## Distance to the site's neighbours, maximum gap near the Fermi level and substitution energy of tin-doped crystals

Each row gives one of 7 tin-doped crystals. The columns hold the distance to the site's neighbours, maximum gap near the Fermi level and substitution energy, as calculated with r2SCAN+rVV10 in the unnamed plane-wave code.

```
crystal   crystal structure                      defect  mean distance to neighbours (Å)  max. gap near the Fermi level (eV)  substitution energy (eV)
AlInB2P4               Amm2  Sn-doped, cell of 32 atoms                             2.47                                 0.5                     2.405
MnNiF6                  R-3  Sn-doped, cell of 32 atoms                             1.96                                 1.8                    −0.002
ScAlN2                P-3m1  Sn-doped, cell of 48 atoms                             2.19                                 0.8                     5.515
AlGa3O6                  R3  Sn-doped, cell of 40 atoms                             2.15                                 3.6                     3.457
LiNbO3                  R3c  Sn-doped, cell of 40 atoms                             2.39                                 2.0                     5.041
WTe2               P6_3/mmc  Sn-doped, cell of 24 atoms                             2.89                                 0.4                     2.394
Al6Ge5                 R-3c  Sn-doped, cell of 44 atoms                             2.77                                 0.5                     1.017
```

In this table, the distance to the site's neighbours tends to be smaller where the maximum gap near the Fermi level is larger. Sn-doped AlGa3O6 and Sn-doped MnNiF6 do not fit the tendency. The maximum gap near the Fermi level is 3.6 eV for Sn-doped AlGa3O6 and 1.8 eV for Sn-doped MnNiF6. The distance to the site's neighbours is 2.15 Å for Sn-doped AlGa3O6 and 1.96 Å for Sn-doped MnNiF6, so the distance to the site's neighbours of Sn-doped AlGa3O6 is larger. Defect energies refer to neutral defects. The reference for added or removed atoms is the pure elements.